### Table of lattice parameter a and density: crystals of space group Pa-3 that contain antimony

The table lists the lattice parameter a and density of 7 crystals of space group Pa-3 that contain antimony, calculated with PBE in GPAW 26.7.0. The mean atomic mass follows directly from the formula.

```
crystal	mean atomic mass (u)	a (Å)	density (g/cm³)
BaSb2	126.95	8.255	4.50
AlSb	74.37	7.592	4.52
LiSb2	83.49	6.630	5.71
GaSb	95.74	7.596	5.80
PdSb2	116.65	6.560	8.23
AuSb2	146.83	6.781	9.39
PtSb2	146.20	6.544	10.40
```

The largest lattice parameter a belongs to BaSb2 (8.255 Å), the smallest to PtSb2 (6.544 Å). Crystals with a higher density mostly have a smaller lattice parameter a. Compare GaSb and AlSb: the density is 5.80 g/cm³ against 4.52 g/cm³, so higher for GaSb, but the lattice parameter a of GaSb, 7.596 Å, is larger than the 7.592 Å of AlSb.